The effective hole mass and mean nearest-neighbour distance of crystals of space group Pm

Using r2SCAN in VASP 6.6.1, the effective hole mass and mean nearest-neighbour distance were calculated for 14 crystals of space group Pm, and these values make up the table below.

| crystal | hole mass (mₑ) | mean nearest-neighbour distance (Å) |
|---|---|---|
| Si10GeSn | 0.26 | 2.3751 |
| AlIn3As4 | 0.12 | 2.5494 |
| Al4PN3 | 0.39 | 1.9436 |
| Cd4TeSeS2 | 0.29 | 2.5994 |
| Hg2Pb6Se5S3 | 0.30 | 2.7366 |
| Mg3Zn2Cd3Se8 | 0.42 | 2.5295 |
| Sc3Al3B2N8 | 1.39 | 1.7846 |
| K2Y2S3O | 0.71 | 2.6492 |
| AlIn3P4 | 0.28 | 2.4594 |
| ZnCd4HgTe6 | 0.17 | 2.7756 |
| MgZn3Cd4O8 | 0.46 | 2.0270 |
| TaNb2AsO10 | 1.72 | 1.8232 |
| La2Sc2N3F3 | 1.39 | 2.2107 |
| Si2GeSnO8 | 1.38 | 1.8290 |

Of all the crystals in the table, TaNb2AsO10 has the largest effective hole mass at 1.72 mₑ, while AlIn3As4 has the smallest effective hole mass at 0.12 mₑ. The effective hole mass and the mean nearest-neighbour distance appear to be inversely linked, since a larger effective hole mass generally comes with a smaller mean nearest-neighbour distance in this set. An example that breaks the trend is K2Y2S3O, whose effective hole mass of 0.71 mₑ is larger than the 0.26 mₑ of Si10GeSn, but whose mean nearest-neighbour distance of 2.6492 Å is larger than the 2.3751 Å of Si10GeSn. If the table is split into the 4 crystals that contain oxygen and the others, the mean effective hole mass is 1.07 mₑ for the first group and 0.50 mₑ for the second.